Surface energy and mean nearest-neighbour distance across films with (001) faces

The table collects CHGNet 0.3.0 results from the chgnet package for the surface energy and mean nearest-neighbour distance of 8 films with (001) faces.

| crystal | crystal structure | film | surface energy (J/m²) | mean nearest-neighbour distance (Å) |
|---|---|---|---|---|
| Au(001) | fcc | 4.2 Å | 0.430 | 2.836 |
| HfTe2(001) | Fd-3m | 5.6 Å | 0.122 | 2.832 |
| Al12Mo(001) | Im-3 | 7.5 Å | 0.598 | 2.694 |
| BaPtSi(001) | P2_13 | 13.3 Å | 0.476 | 2.646 |
| Co(001) | fcc | 19.0 Å | 1.609 | 2.447 |
| TaC(001) | rock salt | 6.7 Å | 0.663 | 2.194 |
| MoB(001) | Cmcm | 9.2 Å | 2.095 | 2.049 |
| HfO2(001) | rutile | 6.4 Å | 1.256 | 1.956 |

Of all crystals listed, Au(001) shows the largest mean nearest-neighbour distance, at 2.836 Å, while HfO2(001) shows the smallest, at 1.956 Å. The mean nearest-neighbour distance mostly decreases as the surface energy increases: a higher surface energy usually comes with a smaller mean nearest-neighbour distance. The tendency does not hold for Au(001) and HfTe2(001). With a surface energy of 0.430 J/m², Au(001) exceeds HfTe2(001) (0.122 J/m²) in this respect, but its mean nearest-neighbour distance of 2.836 Å is larger than that of HfTe2(001), which is 2.832 Å.